**Calculated density of states near the Fermi level, net spin moment per atom and work function of films with (100) faces**

Each of the 6 films with (100) faces below appears with its density of states near the Fermi level, net spin moment per atom and work function. The values come from calculations with r2SCAN in VASP 6.6.1. A prior relaxation with PBE supplies the crystal structures for these calculations.

| crystal | crystal structure | film | DOS within 0.2 eV of the Fermi level (states/eV per atom) | net moment per atom (μB) | work function (eV) |
|---|---|---|---|---|---|
| Na2GaFe2As(100) | – | 8 Å, Ga at the surface | 0.35 | 0.834 | 3.3 |
| CaTiBePb2(100) | P4/nmm | 6.7 Å | 0.40 | 0.073 | 3.8 |
| VAl3(100) | I4/mmm | 3.8 Å | 0.67 | 0.502 | 4.5 |
| MnGaGe(100) | P4/nmm | 7.9 Å | 0.47 | 1.066 | 4.6 |
| CeAsS(100) | P4/nmm | 3.9 Å | 0.46 | 0.296 | 4.6 |
| Ni3Pd2(100) | C2/m | 7.4 Å | 1.01 | 0.673 | 4.7 |

Ni3Pd2(100) has the highest density of states near the Fermi level in the table, 1.01 states/eV per atom, and Na2GaFe2As(100) the lowest, 0.35 states/eV per atom. Crystals with a larger work function tend to have a higher density of states near the Fermi level as well. One exception involves CeAsS(100) and VAl3(100). Although CeAsS(100) has the larger work function, with 4.6 eV against 4.5 eV, its density of states near the Fermi level of 0.46 states/eV per atom is lower than that of VAl3(100), 0.67 states/eV per atom.